Here we look at 7 crystals of space group Ia-3. Their minimum direct gaps were calculated with PBEsol, using Quantum ESPRESSO, and are collected in the table. Keep in mind that the mean atomic mass needs no calculation of this kind, since the formula alone fixes it.

```
crystal  mean atomic mass (u)  minimum direct gap (eV)
C                        12.0                    2.286
Co2O3                    33.2                    0.335
Al2O3                    20.4                    5.336
Y2O3                     45.2                    4.155
La2O3                    65.2                    3.604
Sc2O3                    27.6                    3.870
Ga2O3                    37.5                    2.589
```

For this set, the mean atomic mass and the minimum direct gap appear to be unrelated. In this set, no crystal has a minimum direct gap above that of Al2O3 (5.336 eV), and none has one below that of Co2O3 (0.335 eV).